### Data for crystals that contain iridium: c-axis product of resistivity and mean free path and c-axis phonon-limited resistivity at 300 K

For 10 crystals that contain iridium, the c-axis product of resistivity and mean free path and c-axis phonon-limited resistivity at 300 K were calculated with PBEsol, using the unnamed plane-wave code. The values are given in the table below.

```
crystal,c-axis product of resistivity and mean free path (×10⁻¹⁶ Ω m²),c-axis phonon-limited resistivity at 300 K (μΩ cm)
NiIr (R-3m),3.90,9.62
IrRu (R-3m),4.35,6.22
IrRu (P-3m1),5.77,9.25
Pt2RhIr (P3m1),7.31,21.34
CuPtIrRu (P3m1),8.68,22.47
AlCuIr (P3m1),12.01,19.07
CaIrSi3 (I4mm),12.95,25.41
Cu2Ir (I4/mmm),17.77,25.63
Cu2AgIr (I-4m2),23.90,37.87
TaCuIr2 (P4/mmm),28.83,13.44
```

- TaCuIr2 is found to have the largest c-axis product of resistivity and mean free path in the table (28.83 ×10⁻¹⁶ Ω m²), while NiIr has the smallest (3.90 ×10⁻¹⁶ Ω m²).
- A higher c-axis phonon-limited resistivity at 300 K tends to go with a larger c-axis product of resistivity and mean free path in this table.
- This does not hold for CuPtIrRu and TaCuIr2. The c-axis phonon-limited resistivity at 300 K of CuPtIrRu is higher (22.47 μΩ cm against 13.44 μΩ cm), but its c-axis product of resistivity and mean free path is smaller (8.68 ×10⁻¹⁶ Ω m² against 28.83 ×10⁻¹⁶ Ω m²).